### Crystals of four elements: bulk modulus and maximum zone-centre phonon frequency without LO shift

This table contains 17 crystals of four elements and their bulk modulus and maximum zone-centre phonon frequency without LO shift, each calculated with MACE-MPA-0 in MACE 0.3.16. The results do not indicate which of these crystals can actually be made. Some of them have so far only been proposed on paper.

```
crystal             bulk modulus (GPa)  max. phonon at Γ, no LO shift (cm⁻¹)
RbMgHBr2 (Pmmm)                  24.87                                  1025
Y2SiSnO7 (Cm)                    97.93                                   915
YTi2TaO8 (I-4m2)                187.46                                   876
La2ScAlO6 (Fm-3m)               178.70                                   768
ScAlGa2N4 (R3m)                 217.64                                   684
AlGa2Ag3O6 (C2/m)               144.00                                   620
GaInBi2O6 (P-6m2)               134.38                                   594
YSc3In2N6 (Cm)                  165.88                                   571
TaNb2VN4 (R-3m)                 279.19                                   513
FeCo4W3P4 (Pm)                  249.66                                   415
CaMgZr2P4 (P4/mmm)               90.62                                   369
BaSnSO2 (P4/mmm)                 71.69                                   365
CrAgWS4 (P2/m)                   44.91                                   356
Li4Fe4As3P (Amm2)                69.07                                   343
MnFeCo5Pt (Pmmm)                180.18                                   252
Ni4CuPdSn2 (R-3m)               153.10                                   202
NiAuSnSb (P3m1)                  87.86                                   191
```

In these data, the maximum zone-centre phonon frequency without LO shift gives no clear indication of the bulk modulus. RbMgHBr2 shows the highest maximum zone-centre phonon frequency without LO shift, 1025 cm⁻¹, while NiAuSnSb shows the lowest maximum zone-centre phonon frequency without LO shift, 191 cm⁻¹.